Computed volume per atom, maximum atomic spin moment and degree of spin polarisation near the Fermi level for a set of crystals that contain palladium

Using VASP 6.6.1 at the PBEsol level, we have calculated the volume per atom, maximum atomic spin moment and degree of spin polarisation near the Fermi level of 10 crystals that contain palladium. The results are collected in the table below.

```
crystal             volume per atom (Å³)  max. spin moment of an atom (μB)  degree of spin polarisation (%)
Mn2Pd5Pt (P4/mmm)                  14.29                             3.811                              8.6
NiPd3 (C2/c)                       13.67                             0.926                             60.5
Co3PdPt3 (R3)                      13.21                             1.862                             53.0
Fe3CoPd3 (I4mm)                    12.78                             2.798                             57.5
Co4PdPt2Rh (P2/m)                  12.78                             1.890                             59.4
Ni2PdPt (Pmmm)                     12.72                             0.728                             58.6
TiFeNi3Pd3 (P-4m2)                 12.66                             3.138                             50.2
MnFe6PdPt2 (P4mm)                  12.31                             2.889                             13.8
Ni2Pd (P6_3/mmc)                   12.15                             0.686                             71.8
Fe2Co3Pd (P3m1)                    11.55                             2.502                             60.0
```

On the whole, the data show an inverse tendency, with a lower degree of spin polarisation near the Fermi level mostly found alongside a larger maximum atomic spin moment. Comparing Fe2Co3Pd with Co3PdPt3 illustrates a departure from the trend. With a maximum atomic spin moment of 2.502 μB against 1.862 μB, Fe2Co3Pd might be expected to follow the pattern, yet its degree of spin polarisation near the Fermi level of 60.0 % is higher than the 53.0 % found for Co3PdPt3. The largest maximum atomic spin moment in the table belongs to Mn2Pd5Pt (3.811 μB), and the smallest to Ni2Pd (0.686 μB). The mean maximum atomic spin moment is 1.369 μB for the 4 crystals that contain nickel and 2.625 μB for all others.